**Density of states near the Fermi level, outward shift of the neighbours and maximum shift of a host atom of point defects in crystals that contain molybdenum: calculated values**

For 9 point defects in crystals that contain molybdenum, I calculated the density of states near the Fermi level, outward shift of the neighbours and maximum shift of a host atom with PBE in GPAW. The results are in the table below.

<table>
<tr><th>crystal</th><th>crystal structure</th><th>defect</th><th>DOS within 0.4 eV of the Fermi level (states/eV per atom)</th><th>mean outward shift of neighbours (Å)</th><th>max. shift of a host atom (Å)</th></tr>
<tr><td>NbW2Mo2</td><td>I4mm</td><td>Nb vacancy, cell of 24 atoms</td><td>0.6</td><td>0.0</td><td>0.021</td></tr>
<tr><td>AlPtMo6</td><td>Pm-3</td><td>Al vacancy, cell of 31 atoms</td><td>0.8</td><td>0.0</td><td>0.035</td></tr>
<tr><td>TaWMo</td><td>P3m1</td><td>Mo-on-Ta antisite, cell of 27 atoms</td><td>0.5</td><td>0.0</td><td>0.036</td></tr>
<tr><td>W2MoSi6</td><td>Fmmm</td><td>W vacancy, cell of 26 atoms</td><td>0.2</td><td>0.0</td><td>0.043</td></tr>
<tr><td>Al10WMo</td><td>P312</td><td>W-on-Al antisite (site 5 of 5), cell of 36 atoms</td><td>0.3</td><td>0.0</td><td>0.051</td></tr>
<tr><td>ZrHfMo4</td><td>F-43m</td><td>Hf-on-Mo antisite, cell of 24 atoms</td><td>0.7</td><td>0.0</td><td>0.054</td></tr>
<tr><td>Rh3Mo</td><td>P6_3/mmc</td><td>Rh vacancy, cell of 23 atoms</td><td>0.9</td><td>0.0</td><td>0.069</td></tr>
<tr><td>NbAlMoC</td><td>P-6m2</td><td>Nb vacancy, cell of 31 atoms</td><td>0.5</td><td>-0.1</td><td>0.085</td></tr>
<tr><td>W2Mo3C5</td><td>P-6m2</td><td>W vacancy, cell of 39 atoms</td><td>0.3</td><td>0.1</td><td>0.109</td></tr>
</table>

In this table, the maximum shift of a host atom and the density of states near the Fermi level do not appear to be related in any clear way. Of the crystals in the table, the W vacancy in W2Mo3C5 has the largest maximum shift of a host atom, at 0.109 Å, and the Nb vacancy in NbW2Mo2 has the smallest maximum shift of a host atom, at 0.021 Å.